### Crystals with the zinc-blende structure: estimated Vickers hardness, Debye temperature and elastic constant C44

Calculated estimated Vickers hardness, Debye temperature and elastic constant C44 (method PW91, code GPAW) are tabulated for 8 crystals with the zinc-blende structure.

```json
[
  {"crystal": "BAs", "estimated Vickers hardness (GPa)": 19.0, "elastic Debye temperature (K)": 673.5, "C44 (GPa)": 145},
  {"crystal": "InN", "estimated Vickers hardness (GPa)": 8.0, "elastic Debye temperature (K)": 371.8, "C44 (GPa)": 79},
  {"crystal": "GaP", "estimated Vickers hardness (GPa)": 7.5, "elastic Debye temperature (K)": 422.7, "C44 (GPa)": 62},
  {"crystal": "GaAs", "estimated Vickers hardness (GPa)": 6.0, "elastic Debye temperature (K)": 323.0, "C44 (GPa)": 50},
  {"crystal": "InP", "estimated Vickers hardness (GPa)": 4.8, "elastic Debye temperature (K)": 293.2, "C44 (GPa)": 42},
  {"crystal": "AlSb", "estimated Vickers hardness (GPa)": 4.4, "elastic Debye temperature (K)": 283.9, "C44 (GPa)": 37},
  {"crystal": "GaSb", "estimated Vickers hardness (GPa)": 4.4, "elastic Debye temperature (K)": 248.3, "C44 (GPa)": 36},
  {"crystal": "InSb", "estimated Vickers hardness (GPa)": 3.0, "elastic Debye temperature (K)": 192.9, "C44 (GPa)": 26}
]
```

BAs marks the upper end of the Debye temperature range with 673.5 K, and InSb the lower end with 192.9 K. Crystals with a higher Debye temperature tend to have a higher elastic constant C44 as well. GaP has a higher Debye temperature than InN, 422.7 K against 371.8 K, but a lower elastic constant C44, 62 GPa against 79 GPa. This runs against the trend. Splitting the table into the 3 crystals that contain antimony and the rest gives mean Debye temperatures of 241.7 K and 416.8 K. Replacing one element by the next one down its group lowers the Debye temperature each time: AlSb 283.9 K, GaSb 248.3 K, InSb 192.9 K.